## Table of density and phonon-limited hole mobility at 300 K: crystals that contain gallium

For 8 crystals that contain gallium, the density and phonon-limited hole mobility at 300 K were calculated with PBEsol using Quantum ESPRESSO 7.5, and the table gives the results. For the mobility, the bands were fitted to HSE06 in VASP, and the electron–phonon couplings come from a GGA in Quantum ESPRESSO. Of the quantities shown, the mean atomic mass is the one set by the formula alone.

```
crystal      structure  mean atomic mass (u)  density (g/cm³)  hole mobility at 300 K (cm²/(V s))
GaAl3N4          P-4m2                 25.84             4.01                               31.77
Sc2GaN3           Immm                 33.61             5.25                              133.27
Al2GaInN4          R3m                 36.82             5.15                               23.05
ScGa2N3          I-4m2                 37.74             5.10                               95.78
GaN        zinc blende                 41.87             6.11                               87.19
GaP        zinc blende                 50.35             4.17                              239.35
GaAs       zinc blende                 72.32             5.29                              405.70
GaSb       zinc blende                 95.74             5.59                              922.62
```

Crystals with a higher phonon-limited hole mobility at 300 K mostly have a higher mean atomic mass as well. The tendency fails for Sc2GaN3 and GaN. Although Sc2GaN3 has the higher phonon-limited hole mobility at 300 K, 133.27 cm²/(V s) against 87.19 cm²/(V s), its mean atomic mass of 33.61 u is lower than the 41.87 u of GaN. GaSb has the highest phonon-limited hole mobility at 300 K, 922.62 cm²/(V s), while Al2GaInN4 has the lowest, 23.05 cm²/(V s). Averaged over the 5 crystals that contain nitrogen, the phonon-limited hole mobility at 300 K is 74.21 cm²/(V s), against 522.56 cm²/(V s) for the rest. Down the group, the phonon-limited hole mobility at 300 K rises without a break: GaN 87.19 cm²/(V s), GaP 239.35 cm²/(V s), GaAs 405.70 cm²/(V s), GaSb 922.62 cm²/(V s).